Computed shear modulus, transverse speed of sound and volume per atom of crystals that contain sulfur

The table lists shear modulus, transverse speed of sound and volume per atom for 7 crystals that contain sulfur. All values were calculated with revPBE in SIESTA.

\begin{tabular}{lrrrr}
\hline
crystal & structure & shear modulus (GPa) & transverse speed of sound (km/s) & volume per atom (Å³) \\
\hline
Co2NiS4 & C2/m & 44.38 & 3.001 & 14.7 \\
Pb2SeS & P3m1 & 18.77 & 1.617 & 30.4 \\
CdHgSeS & Pmm2 & 13.58 & 1.506 & 29.4 \\
NbSF2 & P4/mmm & 44.19 & 3.623 & 20.1 \\
MgCdSeS & Pmm2 & 16.57 & 2.103 & 27.5 \\
HgS & rock salt & 22.82 & 1.592 & 21.5 \\
CaCdSeS & Pmm2 & 8.16 & 1.538 & 31.7 \\
\hline
\end{tabular}

The shear modulus ranges from 8.16 GPa for CaCdSeS to 44.38 GPa for Co2NiS4. Where the shear modulus is higher, the volume per atom is usually smaller.

The tendency does not hold for Pb2SeS and CdHgSeS. Pb2SeS has a higher shear modulus (18.77 GPa vs. 13.58 GPa). Its volume per atom is nonetheless larger (30.4 Å³ vs. 29.4 Å³). The mean shear modulus is 14.27 GPa among the 4 crystals that contain selenium. It is 37.13 GPa among the others. With revPBE, calculated volumes are usually a little too large. The densities are correspondingly a little too low.